For 7 films that contain molybdenum, we calculated the band gap and maximum atomic spin moment with r2SCAN, using VASP 6.6.1. The results are collected in the following table.

```
crystal,crystal structure,film,band gap (eV),max. spin moment of an atom (μB)
NaMoF6(001),Fm-3m,4.2 Å,0.69,0.85
InMoO4(010),Cmmm,10.2 Å,0.00,0.95
Ta5CoMo4(110),P4/mmm,6.8 Å,0.00,1.65
Mo3Se2O4(111),–,"8 Å, Se at the surface",0.00,1.74
MoO2(111),–,"8 Å, O at the surface",1.09,1.83
Cs2TlMoF6(110),Fm-3m,6.8 Å,1.99,2.56
MoBiF6(10-10),R-3,4.9 Å,1.95,2.57
```

Crystals with a larger maximum atomic spin moment mostly have a larger band gap as well. An exception: Ta5CoMo4(110) has a maximum atomic spin moment of 1.65 μB and NaMoF6(001) one of 0.85 μB, so the maximum atomic spin moment of Ta5CoMo4(110) is larger. Even so, the band gap of Ta5CoMo4(110) (0.00 eV) is smaller than that of NaMoF6(001) (0.69 eV). MoBiF6(10-10) has the largest maximum atomic spin moment of all entries (2.57 μB), while NaMoF6(001) has the smallest (0.85 μB).